**The band gap and ionisation energy of films with (11-20) faces**

The band gap and ionisation energy of 8 films with (11-20) faces were calculated with rVV10 by means of Quantum ESPRESSO 7.5. The values are reported in the table below. Relaxation of the crystal structures had been carried out with PBEsol before the present calculations were made.

| crystal | crystal structure | film | band gap (eV) | ionisation energy (eV) |
|---|---|---|---|---|
| B2PN(11-20) | R3m | 8.7 Å | 0.31 | 4.96 |
| Ga2SbAs(11-20) | R3m | 8.3 Å | 0.68 | 4.83 |
| HgCdTe2(11-20) | R3m | 9.2 Å | 0.84 | 5.09 |
| SnPbSeS(11-20) | R3m | 12.6 Å | 1.16 | 4.80 |
| Al2CS(11-20) | R3m | 6.9 Å | 1.16 | 4.97 |
| Cd2SeS(11-20) | P3m1 | 8.4 Å | 1.59 | 6.04 |
| LiCuBrCl(11-20) | P3m1 | 15.5 Å | 1.81 | 5.13 |
| MgSe(11-20) | wurtzite | 10.5 Å | 2.68 | 6.33 |

The highest ionisation energy in the table is found for MgSe(11-20) (6.33 eV), and the lowest ionisation energy for SnPbSeS(11-20) (4.80 eV). The band gap tends to be larger where the ionisation energy is higher.

Comparison of B2PN(11-20) with SnPbSeS(11-20) shows a departure from this pattern. The ionisation energy of B2PN(11-20) is higher (4.96 eV compared with 4.80 eV), whereas its band gap is smaller (0.31 eV compared with 1.16 eV). The comparison of HgCdTe2(11-20) with LiCuBrCl(11-20) is instructive. With an ionisation energy of 5.09 eV and 5.13 eV, respectively, the two are almost alike in this respect, but their band gaps of 0.84 eV and 1.81 eV are clearly distinct. A mean ionisation energy of 5.72 eV is obtained for the 3 crystals that contain selenium, as compared with 5.00 eV for the others.